Computed maximum zone-centre phonon frequency without LO shift and bulk modulus of crystals that contain calcium

The following table gives calculated maximum zone-centre phonon frequency without LO shift and bulk modulus for 11 crystals that contain calcium. The calculations used PET-OMat-S as implemented in UPET.

| crystal | max. phonon at Γ, no LO shift (cm⁻¹) | bulk modulus (GPa) |
|---|---|---|
| CaBe3O4 (I-42m) | 706.6 | 141 |
| Ca2MgCdO4 (P3m1) | 614.4 | 93 |
| CaMgAl8Co2 (Cmmm) | 463.2 | 65 |
| CaHfMn4Si4 (C2/m) | 443.1 | 134 |
| CsCaF3 (cubic perovskite) | 332.6 | 47 |
| CaZnNiP2 (I-4m2) | 299.4 | 72 |
| CaSnPbCl6 (P312) | 225.5 | 28 |
| Ca2CuGe (Amm2) | 224.1 | 41 |
| CaCuBi (P6_3mc) | 206.7 | 47 |
| CaZnSn2 (P4/mmm) | 204.0 | 43 |
| CaHgSn2 (P4/mmm) | 174.7 | 41 |

Where the maximum zone-centre phonon frequency without LO shift is higher, the bulk modulus is usually higher too. CaSnPbCl6 has a higher maximum zone-centre phonon frequency without LO shift than CaZnSn2 (225.5 cm⁻¹ against 204.0 cm⁻¹), yet its bulk modulus is lower, at 28 GPa against 43 GPa.

These calculations do not show whether every crystal listed can actually be made. Some are known only on paper.